## A comparison of formation energy and density of states near the Fermi level in crystals that contain titanium

For this report, 11 crystals that contain titanium were studied. Their formation energy and density of states near the Fermi level, as calculated with PBEsol in VASP, are shown in the table.

| crystal | formation energy (eV/atom) | DOS within 0.2 eV of the Fermi level (states/eV per atom) |
|---|---|---|
| ScTiBi2O6 (Amm2) | -2.2498 | 0.319 |
| Ti5CN4 (C2/m) | -1.7685 | 0.346 |
| TiHS2 (Cmcm) | -0.9799 | 0.385 |
| HfTi2Cr2N5 (R3m) | -1.3632 | 0.411 |
| TiAs (P6_3/mmc) | -0.8907 | 0.425 |
| HfTi2NbSi4 (Pmmm) | -0.5346 | 0.569 |
| TiMo5 (P2/m) | -0.0968 | 0.604 |
| Ti3Al2Cu2 (I4mm) | -0.2644 | 0.705 |
| ZrTiWC (P-6m2) | -0.2224 | 0.832 |
| LaTiPb (P6_3/mmc) | -0.2016 | 1.128 |
| Ti2AgPd (Pmm2) | -0.2412 | 1.185 |

- Of the crystals in the table, TiMo5 has the highest formation energy, at -0.0968 eV/atom, and ScTiBi2O6 has the lowest formation energy, at -2.2498 eV/atom.
- The formation energy and the density of states near the Fermi level seem to follow each other: in most cases, a crystal with a higher formation energy also has a higher density of states near the Fermi level.
- TiMo5 and Ti2AgPd go against this tendency. TiMo5 has the higher formation energy of the two (-0.0968 eV/atom against -0.2412 eV/atom), but its density of states near the Fermi level (0.604 states/eV per atom) is lower than that of Ti2AgPd (1.185 states/eV per atom).